Calculated mean nearest-neighbour distance, electron affinity and band gap for films that contain strontium

This table contains calculated values of the mean nearest-neighbour distance, electron affinity and band gap for 13 films that contain strontium. The calculations were made with PBE in GPAW 26.7.0.

```
crystal	crystal structure	film	mean nearest-neighbour distance (Å)	electron affinity (eV)	band gap (eV)
SrMoGeO6(11-20)	P312	10.3 Å	1.877	4.921	2.2
SrTe2(001)	Pa-3	15.9 Å	2.965	3.491	1.5
SrSnO3(001)	Pnma	5.8 Å	2.090	3.312	1.9
SrZn2As2(11-20)	P-3m1	4.3 Å	2.598	2.890	1.3
SrI2(001)	Pnma	4.3 Å	3.192	2.857	3.5
SrBr2(100)	Pnma	5.8 Å	3.078	2.352	4.6
NaSrP(10-10)	P-62m	13.3 Å	2.954	2.112	0.6
SrS(001)	rock salt	12.1 Å	2.995	1.976	2.6
Sr2NF(11-20)	–	8 Å, F at the surface	2.445	1.860	0.6
Sr2ZrTiO6(100)	I4/m	5.7 Å	2.025	1.830	3.6
Sr2ZrHfO6(001)	P2_1/c	5.9 Å	2.092	1.792	3.2
SrMgF4(010)	Cmc2_1	7.4 Å	2.063	1.756	6.3
SrF2(111)	–	10 Å, F at the surface	2.522	1.395	6.3
```

The mean nearest-neighbour distance and the electron affinity do not appear to be related in any clear way here. The mean nearest-neighbour distance of SrTe2(001) (2.965 Å) is close to that of SrS(001) (2.995 Å), while the electron affinity differs markedly: 3.491 eV against 1.976 eV.